Defect formation energy and maximum shift of a host atom across a set of nitrogen interstitials

Calculated values of defect formation energy and maximum shift of a host atom for 10 nitrogen interstitials are collected in the table. The calculations used PET-OMat-S in UPET.

```
crystal,crystal structure,defect,defect formation energy (eV),max. shift of a host atom (Å)
MoN,P6_3mc,"N interstitial, cell of 33 atoms",6.587,0.4
Si3N4,I-43d,"N interstitial, cell of 29 atoms",6.571,0.6
Ge2SiN4,Cc,"N interstitial, cell of 29 atoms",3.685,0.9
Mo,bcc,"N interstitial, cell of 33 atoms",0.361,0.3
ZrTiN2,P-6m2,"N interstitial, cell of 37 atoms",2.843,0.7
Al4Ga2PN5,P3m1,"N interstitial, cell of 37 atoms",-0.426,1.0
WMoSi4,Cmme,"N interstitial, cell of 37 atoms",2.943,0.2
Mg,fcc,"N interstitial, cell of 28 atoms",-1.175,0.1
ScInN2,Cm,"N interstitial, cell of 37 atoms",2.581,0.5
ZrRe2,P6_3/mmc,"N interstitial, cell of 37 atoms",0.484,0.3
```

Of the crystals in the table, the N interstitial in Al4Ga2PN5 has the largest maximum shift of a host atom, 1.0 Å, and the N interstitial in Mg the smallest maximum shift of a host atom, 0.1 Å. In this table the defect formation energy and the maximum shift of a host atom show no clear relation. The 6 crystals that contain nitrogen have a mean maximum shift of a host atom of 0.7 Å, the others one of 0.2 Å.

For these energies, the defects are neutral and the pure elements serve as the source and sink of atoms.